## Computed distance to the site's neighbours and change in volume per atom, silver-doped crystals

This page collects distance to the site's neighbours and change in volume per atom for 8 silver-doped crystals. All values come from PBEsol calculations in the unnamed code.

| crystal | crystal structure | defect | mean distance to neighbours (Å) | change in volume (%) |
|---|---|---|---|---|
| Zn2HgTe2Se | Cm | Ag-doped, +4.5% biaxial strain in the (10-10) plane, cell of 24 atoms | 2.6669 | -1.566 |
| LiAuF6 | R-3 | Ag-doped, cell of 32 atoms | 1.8980 | -0.665 |
| In2CuAu3 | P4mm | Ag-doped, cell of 24 atoms | 2.8486 | 0.030 |
| In2AuSn2 | C222 | Ag-doped, cell of 30 atoms | 2.8670 | 0.142 |
| MgCN2 | R-3m | Ag-doped, cell of 64 atoms | 2.3390 | 0.952 |
| ZnAl2O4 | spinel | Ag-doped, cell of 56 atoms | 2.0883 | 1.349 |
| CuSn | NiAs type | Ag-doped, cell of 32 atoms | 2.7346 | 1.456 |
| ZnSiO3 | R-3 | Ag-doped, cell of 40 atoms | 2.1247 | 1.961 |

In this table, distance to the site's neighbours and change in volume per atom show no clear relation. The table places Ag-doped In2AuSn2 at one end of the distance to the site's neighbours range, with 2.8670 Å, and Ag-doped LiAuF6 at the other, with 1.8980 Å.